We report transverse speed of sound and density of states near the Fermi level of 8 crystals of two elements, all computed with RPBE using SIESTA 5.4.2.

```
crystal	structure	transverse speed of sound (km/s)	DOS within 0.2 eV of the Fermi level (states/eV per atom)
ZrW	Cmmm	2.001	1.3
MgPb3	P-6m2	0.897	0.5
HfN	NiAs type	3.123	0.4
HfN	rock salt	3.355	0.3
HfAs	rock salt	2.334	0.5
RhW	P4/mmm	3.086	0.5
NiSi2	fluorite	3.147	0.3
WC	zinc blende	1.522	0.5
```

Transverse speed of sound and density of states near the Fermi level tend to move in opposite directions across the table. The trend does not hold for ZrW and MgPb3: with a higher transverse speed of sound (2.001 km/s against 0.897 km/s), ZrW has a higher density of states near the Fermi level (1.3 states/eV per atom against 0.5 states/eV per atom).

The mean transverse speed of sound is 2.937 km/s for the 3 crystals that contain hafnium and 2.131 km/s for all others. The transverse speed of sound is highest for HfN (rock salt), at 3.355 km/s, and lowest for MgPb3, at 0.897 km/s.